The table below contains 14 crystals that contain germanium, together with their mean nearest-neighbour distance and formation energy as calculated in SIESTA with RPBE. The mean atomic mass is not a result of the calculations, but follows directly from the formula.

| crystal | mean atomic mass (u) | mean nearest-neighbour distance (Å) | formation energy (eV/atom) |
|---|---|---|---|
| Mg3In3SiGe (Pm) | 64.8 | 2.85 | 0.04 |
| ZrWGe (Ima2) | 115.9 | 2.71 | -0.13 |
| W2SiGe3 (Amm2) | 102.3 | 2.70 | 0.08 |
| Nb2WGe6 (C222) | 89.5 | 2.69 | -0.11 |
| V2WGe6 (C222) | 80.2 | 2.64 | 0.00 |
| ZrVSiGe (Pm) | 60.7 | 2.58 | -0.44 |
| SiGe2Pb (Cm) | 95.1 | 2.56 | 0.19 |
| ZrNiGe2 (Pmn2_1) | 73.8 | 2.54 | -0.38 |
| SiGe2Sn (Cm) | 73.0 | 2.53 | 0.06 |
| Ti3CoPd2Ge3 (Amm2) | 70.4 | 2.53 | -0.58 |
| Si9GeSn6 (R3m) | 64.9 | 2.50 | 0.16 |
| GeSn6C9 (R3m) | 55.8 | 1.91 | 1.06 |
| SiGeO4 (I4_1md) | 27.5 | 1.81 | -1.75 |
| Si3GeO8 (P3) | 23.7 | 1.65 | -2.26 |

The mean nearest-neighbour distance broadly follows the mean atomic mass: where the mean atomic mass is higher, the mean nearest-neighbour distance is mostly larger too. An exception is found in SiGe2Pb and Mg3In3SiGe: although the mean atomic mass of SiGe2Pb is higher (95.1 u against 64.8 u), its mean nearest-neighbour distance is smaller than that of Mg3In3SiGe (2.56 Å against 2.85 Å). Of all crystals listed, Mg3In3SiGe has the largest mean nearest-neighbour distance (2.85 Å), while Si3GeO8 has the smallest (1.65 Å).